# The substitution energy and change in volume per atom of point defects in crystals that contain zirconium

We have now completed PBE+D3(BJ) calculations in VASP 6.6.1 for 19 point defects in crystals that contain zirconium, and the table below gives the resulting substitution energy and change in volume per atom for each of them.

```
crystal      crystal structure                                                               defect  substitution energy (eV)  change in volume (%)
ZrPtS4                    P3m1                                           Bi-doped, cell of 24 atoms                     4.884                -0.065
ZrSe2                CdI2 type                                           Sn-doped, cell of 27 atoms                     3.468                 0.731
ZrCl3                 P6_3/mcm                                           Ta-doped, cell of 24 atoms                     2.995                -1.605
ZrHfS4                   P-3m1  P-doped, +1.5% biaxial strain in the (0001) plane, cell of 24 atoms                     2.774                -1.358
ZrSnSeS3                  P3m1                                            N-doped, cell of 24 atoms                     2.577                -1.851
ZrSnS4                    P2/m                                           As-doped, cell of 24 atoms                     2.273                -0.575
ZrHf3SeS7                   Cm                                           Nb-doped, cell of 24 atoms                     2.159                -1.954
Zr2HfSe4S2                P3m1                                           As-doped, cell of 36 atoms                     2.081                -1.553
ZrHf2TeSe5                P3m1                                           Bi-doped, cell of 36 atoms                     1.345                -0.333
ZrPdWS6                     Cm                                           Bi-doped, cell of 27 atoms                     1.046                 1.617
ZrHfTe3Se                 P3m1                                           As-doped, cell of 36 atoms                     0.789                -0.787
ZrPtSe4                  P-3m1                                           Sb-doped, cell of 24 atoms                     0.678                 2.080
ZrHfSe4                  P-3m1                                           La-doped, cell of 24 atoms                     0.489                 3.147
ZrTeSe                   P-3m1                                            N-doped, cell of 24 atoms                     0.388                -1.627
ZrSiTe                  P4/nmm                                            P-doped, cell of 48 atoms                     0.214                -2.307
ZrHf2Se3S3                P3m1                                           Cl-doped, cell of 36 atoms                     0.033                -0.060
Zr2Pt3Se8S2              P-3m1                                           Cl-doped, cell of 45 atoms                    -0.162                 0.539
ZrHfSe2S2                P-3m1                                           Cl-doped, cell of 24 atoms                    -0.232                -0.002
ZrSeS                    P-6m2                                           Cl-doped, cell of 24 atoms                    -1.113                -0.591
```

Of all the entries, La-doped ZrHfSe4 shows the largest change in volume per atom, namely 3.147 %, and P-doped ZrSiTe the smallest, namely -2.307 %. No consistent trend links the substitution energy to the change in volume per atom across these crystals.

The 3 crystals that contain platinum have a mean change in volume per atom of 0.851 %, against -0.569 % for the remaining ones. Ta-doped ZrCl3 and N-doped ZrTeSe have almost the same change in volume per atom (-1.605 % and -1.627 %), yet their substitution energy differs clearly, at 2.995 eV and 0.388 eV.

The defects are neutral, and their energies refer to atoms exchanged with the pure elements.